**Crystals that contain lead: density, volume per atom and minimum direct gap**

Here we look at 19 crystals that contain lead. Their density, volume per atom and minimum direct gap were calculated in CP2K with LDA, and the table below shows the results. Unlike the other columns, the mean atomic mass was not calculated but simply follows from the formula of each crystal. LDA usually gives volumes slightly smaller than measured ones, and so densities that are slightly too high.

| crystal | structure | density (g/cm³) | volume per atom (Å³) | minimum direct gap (eV) | mean atomic mass (u) |
|---|---|---|---|---|---|
| Pb2TeSe | C2/m | 8.75 | 29.5 | 0.276 | 155.24 |
| Pb5Te4Se | R-3m | 8.71 | 31.0 | 0.455 | 162.54 |
| Pb2OF2 | C2/m | 8.39 | 18.5 | 2.692 | 93.68 |
| PbF2 | fluorite | 8.38 | 16.2 | 4.345 | 81.73 |
| CdPb2SeS2 | P3m1 | 7.85 | 23.6 | 0.392 | 111.65 |
| Al2SnPbO6 | I-42m | 7.70 | 10.3 | 1.333 | 47.59 |
| MgPb2Se3 | P-3m1 | 7.52 | 24.9 | 0.362 | 112.60 |
| Hg4Pb4SeS7 | Cm | 7.28 | 27.6 | 1.000 | 120.91 |
| ZrPbN2 | P3m1 | 7.08 | 19.1 | 0.829 | 81.61 |
| PbSb2O6 | P-31m | 7.05 | 14.3 | 2.019 | 60.75 |
| MgPbTeSe | R3m | 6.90 | 26.4 | 0.881 | 109.52 |
| HgPbS2 | P3m1 | 6.88 | 28.5 | 0.843 | 117.98 |
| MgSnPb3S5 | I4mm | 6.64 | 23.1 | 0.171 | 92.49 |
| PbCN2 | R-3m | 6.38 | 16.1 | 1.880 | 61.81 |
| ZnPbI4 | R-3m | 6.30 | 34.3 | 1.938 | 130.03 |
| Si5Ge2PbC4 | R3 | 5.31 | 14.1 | 0.723 | 45.08 |
| CsPbI2Br | P4/mmm | 5.13 | 43.6 | 0.932 | 134.76 |
| Mg4Pb4SeS7 | Cm | 4.89 | 26.1 | 1.501 | 76.84 |
| MgPbS2 | P3m1 | 4.54 | 27.0 | 1.548 | 73.91 |

Of all the crystals here, CsPbI2Br has the largest volume per atom (43.6 Å³), while Al2SnPbO6 has the smallest (10.3 Å³). As a rule, though not without exceptions, the crystals whose volume per atom is larger are also those whose mean atomic mass is higher. Not every pair follows the trend. Compare MgPbS2 and Pb2OF2: the volume per atom is 27.0 Å³ for MgPbS2 and 18.5 Å³ for Pb2OF2, while the mean atomic mass is 73.91 u and 93.68 u, so here the mean atomic mass is lower for the crystal whose volume per atom is larger. For the 3 crystals in the table that contain oxygen, the volume per atom averages 14.4 Å³. The other crystals have a mean volume per atom of 25.7 Å³.